We calculated the band gap and mean nearest-neighbour distance of 7 crystals that contain cadmium with LDA in GPAW. The table reports the results. The mean atomic mass is not a result of the calculations. It follows directly from the formula.

```
crystal	band gap (eV)	mean nearest-neighbour distance (Å)	mean atomic mass (u)
Cd2SeS (P-4m2)	0.619	2.52	83.96
CdCu2O4 (R3m)	0.000	1.93	43.36
CdHgAsI (R3m)	0.000	2.63	128.71
ZnCdHgTe3 (Imm2)	0.273	2.69	126.86
ZnCd2Te2S (I-4m2)	0.577	2.56	96.24
MgCdHgSe3 (P3m1)	0.206	2.58	95.70
AlInCdSe4 (I-4)	1.331	2.45	81.44
```

At 2.69 Å, the mean nearest-neighbour distance of ZnCdHgTe3 is the largest in the table. At the other end stands CdCu2O4, with 1.93 Å. Crystals with a higher mean atomic mass tend to have a larger mean nearest-neighbour distance as well. One exception is CdHgAsI. Its mean atomic mass of 128.71 u exceeds the 126.86 u of ZnCdHgTe3, but its mean nearest-neighbour distance (2.63 Å) is smaller than that of ZnCdHgTe3 (2.69 Å).